Crystals that contain gallium: mean nearest-neighbour distances

For 18 crystals that contain gallium, the mean nearest-neighbour distances were obtained from PBE calculations carried out with VASP, and the results are collected in the following table. Mean atomic masses are fixed by the chemical formula and therefore require no calculation.

| crystal | structure | mean nearest-neighbour distance (Å) | mean atomic mass (u) |
|---|---|---|---|
| YAl4GaN6 | P3m1 | 1.94 | 29.2 |
| Sc2AlGaN4 | P4/mmm | 2.15 | 30.3 |
| AlGa2InO6 | R3 | 1.95 | 37.7 |
| YSc2AlGaInN6 | C2 | 2.16 | 39.5 |
| YGaO3 | I4/mcm | 2.04 | 41.3 |
| YGaN2 | Cm | 2.06 | 46.7 |
| Na2LiGa3Se3S3 | P31c | 2.61 | 49.6 |
| AlGa4BiN6 | P3m1 | 1.99 | 49.9 |
| AlGaIn4N6 | P3m1 | 2.06 | 53.3 |
| Al2Ga2SbAs2P | Amm2 | 2.46 | 62.0 |
| Ga4SbAsP2 | P-42m | 2.46 | 67.2 |
| GaIn2SbP2 | I4mm | 2.65 | 80.5 |
| Cs2GaBSe6 | P2_1 | 2.51 | 82.0 |
| Ga6AgAu | R-3m | 2.71 | 90.4 |
| MgZn4GaOs2 | R-3m | 2.65 | 92.0 |
| AlGaIn2Sb3As | Pm | 2.67 | 95.8 |
| AlGa2In2Sb5 | Imm2 | 2.73 | 100.5 |
| GaCuBiI | P6_3mc | 2.60 | 117.3 |

The extremes of the mean nearest-neighbour distance in this set are AlGa2In2Sb5, at 2.73 Å, and YAl4GaN6, at 1.94 Å, the former being the largest and the latter the smallest. As a rule, those crystals whose mean nearest-neighbour distance is larger also have a mean atomic mass that is higher. An exception is Sc2AlGaN4 compared with AlGa4BiN6. Its mean nearest-neighbour distance is larger: 2.15 Å versus 1.99 Å. Its mean atomic mass is lower: 30.3 u versus 49.9 u. Similarly, whereas Ga6AgAu has a larger mean nearest-neighbour distance than GaCuBiI (2.71 Å and 2.60 Å respectively), the mean atomic mass of Ga6AgAu is lower than that of GaCuBiI, with values of 90.4 u and 117.3 u.